# Crystals of space group Ibam: formation energy and net spin moment per atom

The following formation energy and net spin moment per atom values were obtained from VASP 6.6.1 calculations with PBE+U. The set comprised 20 crystals of space group Ibam. The mean atomic mass listed was obtained from the formula of each crystal.

```
crystal	formation energy (eV/atom)	net moment per atom (μB)	mean atomic mass (u)
Eu2Ga5Ru3	-0.324	1.4	96
Eu2Cu3As4	-0.576	1.5	88
Gd2Ni3Ge5	-0.625	0.0	85
Gd2OsC4	-0.146	2.0	79
Gd2Pd3Si5	-0.798	0.0	77
Eu2Ag3Si5	-0.224	1.4	77
Gd2Mo4Si5	-0.512	1.3	76
NaEu2AlP2	-0.629	0.0	69
Gd2Ni3Si5	-0.772	0.0	63
Gd2CoC4	-0.215	2.1	60
Gd2FeC4	-0.227	2.0	60
Gd2VC4	-0.177	1.8	59
Cs2FeCu3O4	-0.996	0.5	58
Cs2MnCu3O4	-1.052	0.6	58
Cs2Li3FeO4	-1.859	0.5	41
Rb2Na3VO4	-1.700	0.2	35
Zr2VF11	-3.761	0.1	32
Rb2Li3NiO4	-1.674	0.0	31
Rb2Li3CrO4	-1.920	0.3	31
MnB3O6	-2.454	0.4	18
```

In most cases, the crystals with the higher formation energy also showed the higher mean atomic mass. The trend did not hold for Gd2VC4 compared with Gd2Ni3Ge5. Although Gd2VC4 had the higher formation energy (-0.177 eV/atom versus -0.625 eV/atom), its mean atomic mass (59 u) was lower than that of Gd2Ni3Ge5 (85 u).